## Films with (111) faces, maximum atomic spin moment and density of states near the Fermi level

For 8 films with (111) faces I ran PBE calculations in FLEUR MaX-R8.1 to get the maximum atomic spin moment and density of states near the Fermi level. The values are in the table. Geometries: relaxed earlier with PBEsol, then kept fixed for these calculations.

| crystal | crystal structure | film | max. spin moment of an atom (μB) | DOS within 0.2 eV of the Fermi level (states/eV per atom) |
|---|---|---|---|---|
| GdPt3(111) | Cu3Au type | 4.7 Å | 6.92 | 1.06 |
| Fe2Ni3Pt3(111) | – | 8 Å, Pt at the surface | 2.91 | 0.75 |
| Fe(111) | bcc | 10.5 Å | 2.70 | 1.15 |
| FeCo3(111) | Cu3Au type | 4.0 Å | 2.69 | 1.35 |
| Fe3Ge(111) | Cu3Au type | 8.3 Å | 2.31 | 0.66 |
| Ni3Au2(111) | – | 10 Å, Au at the surface | 0.72 | 1.19 |
| Ni(111) | fcc | 8.0 Å | 0.71 | 1.70 |
| CuRu3(111) | Cu3Au type | 8.6 Å | 0.33 | 1.66 |

I see a tendency for the maximum atomic spin moment to be smaller where the density of states near the Fermi level is higher. One exception is GdPt3(111): its density of states near the Fermi level is higher than that of Fe3Ge(111) (1.06 states/eV per atom against 0.66 states/eV per atom), yet its maximum atomic spin moment is larger (6.92 μB against 2.31 μB). I get the smallest maximum atomic spin moment for CuRu3(111) (0.33 μB) and the largest maximum atomic spin moment for GdPt3(111) (6.92 μB).